### A table of computed shear modulus and density for crystals of space group P4/mmm

Using PET-OMAD-S in UPET, we computed the shear modulus and density of 6 crystals of space group P4/mmm. The table summarizes these results. We list the mean atomic mass for reference. It derives from the formula, not from the calculations.

```
crystal,shear modulus (GPa),density (g/cm³),mean atomic mass (u)
BaHf2W2S6,48,8.106,95.9
Y6GaPbB2,45,5.688,83.2
Na2HgSI,10,4.547,81.1
Ba2TaInO6,82,7.739,66.6
K4TeSe,8,2.492,60.5
Al2CuRh,64,7.042,55.1
```

Ba2TaInO6 has the highest shear modulus in the table, at 82 GPa. K4TeSe has the lowest, at 8 GPa. A higher shear modulus usually goes with a higher density in this set. The trend does not hold for Ba2TaInO6 and BaHf2W2S6. Ba2TaInO6 has a shear modulus of 82 GPa, which is higher than the 48 GPa of BaHf2W2S6. Its density of 7.739 g/cm³ is still lower than the 8.106 g/cm³ of BaHf2W2S6.

Some of these crystals exist only on paper. The calculations do not show which of them can be made.